## Crystals of space group Cmc2_1: minimum optical phonon frequency, maximum zone-centre phonon frequency without LO shift and formation energy

Calculations with SevenNet-0 in SevenNet were carried out for 16 crystals of space group Cmc2_1, and the resulting minimum optical phonon frequency, maximum zone-centre phonon frequency without LO shift and formation energy are tabulated below.

```
crystal   min. optical phonon at Γ (cm⁻¹)  max. phonon at Γ, no LO shift (cm⁻¹)  formation energy (eV/atom)
ScTaO4                              69.37                                925.01                       -3.12
TiTaO4                             -42.26                                839.71                       -2.75
NbBiO4                             -83.62                                823.24                       -2.09
LaSbO4                              88.87                                731.87                       -2.39
Ti2N2O                             121.50                                726.39                       -1.86
Mg3Hf2O7                           -64.12                                717.64                       -3.08
Mg3Zr2O7                            31.30                                704.09                       -2.95
BaSnPbO4                          -100.82                                673.65                       -1.85
BaCaSnO4                          -141.76                                673.47                       -2.36
Zn2GaNO2                           102.62                                654.54                       -1.15
Si2P2S                              85.92                                427.97                       -0.31
NiPt3Si4                            39.27                                353.60                       -0.64
SrMgCl4                             37.45                                293.06                       -2.19
Co3Rh                              102.39                                262.09                        0.03
Co3Ru                               94.01                                249.56                        0.10
Sr2MgSb2                            48.35                                216.27                       -0.92
```

Where the maximum zone-centre phonon frequency without LO shift is higher, the formation energy is usually lower. NbBiO4 does not follow this tendency. Compared with Mg3Zr2O7, it has the higher maximum zone-centre phonon frequency without LO shift (823.24 cm⁻¹ against 704.09 cm⁻¹), but the higher formation energy (-2.09 eV/atom against -2.95 eV/atom). Ti2N2O is also an exception. Although a higher maximum zone-centre phonon frequency without LO shift is recorded for Ti2N2O than for BaCaSnO4 (726.39 cm⁻¹ vs. 673.47 cm⁻¹), a higher formation energy is obtained for it (-1.86 eV/atom vs. -2.36 eV/atom). The mean formation energy is -2.36 eV/atom for the 10 crystals that contain oxygen and -0.66 eV/atom for all others in the table.

Imaginary phonon frequencies are listed as negative values. Where one occurs, the structure is not stable in the form given.